The densities of states near the Fermi level of crystals that contain boron

Using r2SCAN calculations run in the unnamed plane-wave code, the densities of states near the Fermi level were determined for 6 crystals that contain boron. The results are shown below. Structural relaxation had been carried out with r2SCAN+rVV10 before the properties were calculated. Unlike the other columns, the mean atomic mass does not come from the calculations. It is fixed by the formula of each crystal.

```json
[
  {"crystal": "InBP2 (P-3m1)", "mean atomic mass (u)": 47, "DOS within 0.2 eV of the Fermi level (states/eV per atom)": 0.323},
  {"crystal": "GaBP2 (P-3m1)", "mean atomic mass (u)": 36, "DOS within 0.2 eV of the Fermi level (states/eV per atom)": 0.280},
  {"crystal": "AlBP2 (P-3m1)", "mean atomic mass (u)": 25, "DOS within 0.2 eV of the Fermi level (states/eV per atom)": 0.270},
  {"crystal": "B2PN (P-3m1)", "mean atomic mass (u)": 17, "DOS within 0.2 eV of the Fermi level (states/eV per atom)": 0.270},
  {"crystal": "ScBP2 (P-3m1)", "mean atomic mass (u)": 29, "DOS within 0.2 eV of the Fermi level (states/eV per atom)": 0.238},
  {"crystal": "ScB3N4 (Imm2)", "mean atomic mass (u)": 17, "DOS within 0.2 eV of the Fermi level (states/eV per atom)": 0.074}
]
```

- Sorting the crystals by density of states near the Fermi level reveals a general tendency for the mean atomic mass to be higher where the density of states near the Fermi level is higher.
- Comparing B2PN with ScBP2 shows a departure from the tendency: B2PN has the higher density of states near the Fermi level (0.270 states/eV per atom versus 0.238 states/eV per atom) but the lower mean atomic mass (17 u versus 29 u).
- At 0.323 states/eV per atom, the density of states near the Fermi level of InBP2 is highest among these crystals, and at 0.074 states/eV per atom, that of ScB3N4 is lowest.
- For AlBP2 0.270 states/eV per atom, GaBP2 0.280 states/eV per atom, InBP2 0.323 states/eV per atom, each step down the group of the varying element raises the density of states near the Fermi level.